This table gives calculated densities of states near the Fermi level of 15 crystals of space group R3m. The calculations were done with r2SCAN in VASP 6.6.1. Structure relaxation had been done beforehand with PBEsol. Mean atomic masses are taken from the formulas, not from the calculations.

| crystal | mean atomic mass (u) | DOS within 0.2 eV of the Fermi level (states/eV per atom) |
|---|---|---|
| AuBiSeS | 129 | 0.148 |
| NiCu2Ag3Sn2 | 93 | 0.347 |
| Cu4AgPdSn2 | 88 | 0.261 |
| VGe2Sb | 79 | 0.704 |
| Al2Cu2Pt | 75 | 0.373 |
| HfNb3WC5 | 70 | 0.291 |
| Al2Cu2Ag | 58 | 0.285 |
| Ge3C | 57 | 0.134 |
| Si4Ge4SnC | 53 | 0.093 |
| Li2CdSi2Sn | 50 | 0.127 |
| NiS | 45 | 0.428 |
| ZrSi3Ge2C2 | 43 | 0.341 |
| ZnCuO2 | 40 | 0.617 |
| Al5NiCu | 37 | 0.341 |
| Mg2SeSO2 | 32 | 0.207 |

Knowing the mean atomic mass of a crystal in this table says little about its density of states near the Fermi level. No crystal in the table exceeds the density of states near the Fermi level of VGe2Sb, 0.704 states/eV per atom, and none falls below that of Si4Ge4SnC, 0.093 states/eV per atom.